# Computed shear modulus, bulk modulus and volume per atom of crystals that contain gallium

For 14 crystals that contain gallium, the table gives the shear modulus, bulk modulus and volume per atom that UPET 0.3.1 yields at the PET-OMat-S level.

| crystal | shear modulus (GPa) | bulk modulus (GPa) | volume per atom (Å³) |
|---|---|---|---|
| BaGa2Te4 (Cccm) | 11.0 | 18.00 | 36.875 |
| GaIn3Br3 (Pm-3m) | 17.8 | 30.20 | 30.776 |
| AlGaBiSb (P3m1) | 23.4 | 40.32 | 31.890 |
| AlGaInSbAs2 (Pmn2_1) | 29.2 | 51.35 | 27.694 |
| Al3GaIn4As8 (I-4m2) | 30.8 | 55.69 | 26.443 |
| AlGaIn4As3P3 (Cm) | 30.9 | 57.29 | 25.976 |
| GaCuSeS (Cc) | 30.9 | 66.74 | 20.773 |
| GaIn2As2N (Imm2) | 31.0 | 65.29 | 22.379 |
| Al5GaInAs7 (Cm) | 36.8 | 62.71 | 24.343 |
| Y4AlGa3N8 (P3m1) | 43.7 | 123.41 | 14.851 |
| Ga4AsP3 (Cm) | 46.0 | 71.56 | 21.574 |
| HfZn2Ga (P4/mmm) | 55.4 | 102.39 | 16.468 |
| Al3Ga3As2N4 (Cm) | 57.3 | 114.64 | 14.550 |
| Al2GaBN4 (Ama2) | 146.7 | 215.78 | 9.587 |

Al2GaBN4 shows the highest bulk modulus in the table (215.78 GPa), while BaGa2Te4 shows the lowest (18.00 GPa). A larger volume per atom tends to go with a lower bulk modulus in this set. One exception involves AlGaBiSb and GaIn3Br3. The volume per atom of AlGaBiSb is larger (31.890 Å³ against 30.776 Å³), but its bulk modulus is higher (40.32 GPa against 30.20 GPa). The mean bulk modulus reaches 129.78 GPa among the 4 crystals that contain nitrogen and 55.62 GPa among the rest.